## Crystals that contain calcium: maximum zone-centre phonon frequency without LO shift and mean nearest-neighbour distance

Each of the 9 crystals that contain calcium in the table was calculated with r2SCAN using VASP 6.6.1, and the columns give their maximum zone-centre phonon frequency without LO shift and mean nearest-neighbour distance.

| crystal | structure | max. phonon at Γ, no LO shift (cm⁻¹) | mean nearest-neighbour distance (Å) |
|---|---|---|---|
| CaGaGeH | P3m1 | 1261.97 | 2.076 |
| CaF2 | Pnma | 428.12 | 2.318 |
| CaPd2P2 | I4/mmm | 451.61 | 2.478 |
| Ca2NCl | R-3m | 438.80 | 2.569 |
| Ca6PbBiN2 | Fm-3m | 396.31 | 2.653 |
| Ca3Ag3AsP2 | P-6 | 254.14 | 2.774 |
| Ca3Ag3SbP2 | P-6 | 239.66 | 2.813 |
| CaMn2Sb2 | P-3m1 | 213.53 | 2.822 |
| CaMg2Bi2 | P-3m1 | 240.16 | 2.996 |

- If the crystals are compared in pairs, the one with the larger mean nearest-neighbour distance mostly has the lower maximum zone-centre phonon frequency without LO shift.
- CaPd2P2 and CaF2 show that the rule can fail. The mean nearest-neighbour distance is larger for CaPd2P2 (2.478 Å) than for CaF2 (2.318 Å), whereas the maximum zone-centre phonon frequency without LO shift is higher for CaPd2P2 (451.61 cm⁻¹) than for CaF2 (428.12 cm⁻¹).
- The largest mean nearest-neighbour distance in the table belongs to CaMg2Bi2 (2.996 Å), the smallest to CaGaGeH (2.076 Å).